## Table of maximum atomic spin moments for crystals with the spinel structure that contain oxygen

This section reports the maximum atomic spin moments of 10 crystals with the spinel structure that contain oxygen. The values were calculated with GPAW, using PBEsol. Mean atomic masses were derived from the formulas and are not outputs of the calculations.

| crystal | mean atomic mass (u) | max. spin moment of an atom (μB) |
|---|---|---|
| MnIn2O4 | 50 | 4.3 |
| MnRh2O4 | 46 | 4.1 |
| CrRh2O4 | 46 | 2.6 |
| Cu2SnO4 | 44 | 0.6 |
| GeFe2O4 | 35 | 3.5 |
| TiNi2O4 | 33 | 1.5 |
| VCr2O4 | 31 | 2.9 |
| AlFe2O4 | 29 | 3.8 |
| FeAl2O4 | 25 | 3.3 |
| MnAl2O4 | 25 | 4.3 |

The mean maximum atomic spin moment is 4.2 μB among the 3 crystals that contain manganese and 2.6 μB among those that do not. The mean atomic masses and maximum atomic spin moments in the table show no consistent connection.